Results for crystals that contain magnesium: minimum direct gaps

We calculated the minimum direct gaps of 6 crystals that contain magnesium with rev-vdW-DF2, using Quantum ESPRESSO, and collect the results here. The structures used here come from an earlier relaxation with PBE. Unlike the other columns, the mean atomic mass is taken from the formula rather than calculated.

| crystal | mean atomic mass (u) | minimum direct gap (eV) |
|---|---|---|
| SrMg2Bi2 (P-3m1) | 110.84 | 0.46 |
| Mg4TeSeS2 (P3m1) | 45.99 | 1.26 |
| SrMg2Sb2 (P-3m1) | 75.95 | 1.53 |
| SrMg2N2 (P-3m1) | 32.85 | 1.72 |
| SrMg2P2 (P-3m1) | 39.64 | 2.15 |
| Mg3Se2S (P3m1) | 43.82 | 2.52 |

In this table, Mg3Se2S has the largest minimum direct gap, at 2.52 eV, and SrMg2Bi2 the smallest, at 0.46 eV. In general, crystals with a higher mean atomic mass have a smaller minimum direct gap, although the relation is only approximate. Compare Mg3Se2S and SrMg2N2. The mean atomic mass is higher for Mg3Se2S (43.82 u against 32.85 u), but the minimum direct gap of Mg3Se2S is larger (2.52 eV against 1.72 eV), contrary to the trend.